On the band gaps of crystals with the zinc-blende structure

The following table gathers calculated band gaps for 7 crystals with the zinc-blende structure. The calculations were performed in VASP at the HSE06 level. Structural relaxation had been carried out in advance with r2SCAN. The mean atomic mass is not a result of the calculations but follows directly from the chemical formula.

| crystal | band gap (eV) | mean atomic mass (u) |
|---|---|---|
| BeTe | 2.715 | 68.3 |
| CuCl | 2.399 | 49.5 |
| HgSe | 0.000 | 139.8 |
| TaGe | 0.000 | 126.8 |
| CdSe | 1.503 | 95.7 |
| SnTe | 0.310 | 123.2 |
| BeS | 4.095 | 20.5 |

A larger band gap tends to go with a lower mean atomic mass in this table. The tendency does not hold for BeTe and CuCl. Although the band gap of BeTe is larger (2.715 eV as against 2.399 eV), its mean atomic mass of 68.3 u is higher than the 49.5 u of CuCl.